### Band gap, effective electron mass and effective hole mass of crystals that contain lead

These 11 crystals that contain lead are listed with their band gap, effective electron mass and effective hole mass, which we calculated with SCAN in VASP. The atoms sit where a prior PBE relaxation put them. Keep in mind that these calculations say nothing about whether each crystal can be made. Some are known only on paper.

```
crystal               band gap (eV)  electron mass (mₑ)  hole mass (mₑ)
CdPbTeS (R3m)                  0.48               0.191            0.42
Pb5Te4S (R3m)                  0.58               0.406            0.75
Pb5Te4S (I4/mmm)               0.62               0.207            0.13
MgPb2SeS2 (Immm)               0.77               0.249            0.25
ZnPbS2 (P3m1)                  1.06               0.456            0.61
Cs2Pb2I3Br3 (Pmmm)             1.64               0.189            0.17
Cs2SnPbBr3Cl3 (Pm)             1.66               0.232            0.22
SrSn2PbO6 (I-42m)              1.81               0.407            1.57
Zr2Pb3O7 (I4/mmm)              2.35               0.429            0.58
Hf2TiSnPb4O12 (Imm2)           2.70               0.331            0.64
HfAl2PbO6 (Imm2)               3.46               1.152            1.30
```

The effective electron mass spans from Cs2Pb2I3Br3, at 0.189 mₑ, to HfAl2PbO6, at 1.152 mₑ. A larger effective hole mass usually comes with a larger effective electron mass here, with some exceptions. Compare CdPbTeS and Cs2SnPbBr3Cl3. The effective hole mass of CdPbTeS is larger (0.42 mₑ against 0.22 mₑ), but its effective electron mass is smaller (0.191 mₑ against 0.232 mₑ). The 4 crystals that contain oxygen have a mean effective electron mass of 0.580 mₑ. For the others it is 0.276 mₑ.